### Crystals of four elements: band gaps

Calculations with HSE06@PBE in GPAW gave band gaps for 10 crystals of four elements, as tabulated below. The calculations used structures previously relaxed with PBE. Mean atomic mass is taken from the formula and is not an output of the calculations.

| crystal | structure | mean atomic mass (u) | band gap (eV) |
|---|---|---|---|
| MgZnGe2O6 | C2/c | 33 | 4.149 |
| KLaZr2O6 | P4/mmm | 46 | 4.852 |
| SrZnNF | P4/nmm | 47 | 2.253 |
| Zr2HfGeO8 | Cm | 47 | 5.100 |
| BaZn4Pb7S12 | Pm | 93 | 1.941 |
| Rb2Mg2BiSb | P4mm | 92 | 1.215 |
| WMoPb2O8 | I-4 | 69 | 4.376 |
| K2NaAu3Sb2 | R-3m | 117 | 1.305 |
| Na7LiB4O10 | P1 | 17 | 5.370 |
| Mg2ZnCdS4 | Pm | 44 | 3.201 |

Band gap is largest for Na7LiB4O10 (5.370 eV) and smallest for Rb2Mg2BiSb (1.215 eV). Mean atomic mass generally runs against band gap: crystals whose band gap is larger mostly have a lower mean atomic mass.

Zr2HfGeO8 and MgZnGe2O6 run against this tendency. Zr2HfGeO8 has the larger band gap, 5.100 eV against 4.149 eV, yet its mean atomic mass is higher: 47 u against 33 u. The 5 crystals that contain oxygen have a mean band gap of 4.769 eV. The others average 1.983 eV.